# Computed longitudinal speed of sound and shear modulus for crystals of three elements

For 13 crystals of three elements, the longitudinal speed of sound and shear modulus were calculated with PET-OMAD-S using UPET 0.3.1, and the results are collected in the table below.

```
crystal      structure  longitudinal speed of sound (km/s)  shear modulus (GPa)
RbKCl2          P4/mmm                                3.40                  8.9
GaIn4P5          I-4m2                                4.88                 32.6
Sc2GaAg         P4/mmm                                4.69                 34.2
Be5CdSe6          P3m1                                5.05                 38.7
LiBS2            I-42d                                7.28                 40.8
Ca4S3O           Pm-3m                                6.80                 45.8
MgNiSb    half-Heusler                                4.92                 47.5
MgSnN2             R3m                                6.21                 56.1
Nb6IrSn           Pm-3                                5.13                 70.9
Ru2SiGe           P3m1                                6.12                 97.8
AlRu3Si2         P-3m1                                6.66                110.8
Sc3In2N5        I4/mmm                                7.54                119.8
Hf2TiC3         I4/mmm                                6.54                165.5
```

Crystals with a higher longitudinal speed of sound tend to have a higher shear modulus as well, although the relation is not strict. Compared with Ru2SiGe, LiBS2 has the higher longitudinal speed of sound (7.28 km/s against 6.12 km/s) and nevertheless the lower shear modulus (40.8 GPa against 97.8 GPa), contrary to the tendency. The longitudinal speed of sound ranges from 3.40 km/s for RbKCl2 to 7.54 km/s for Sc3In2N5.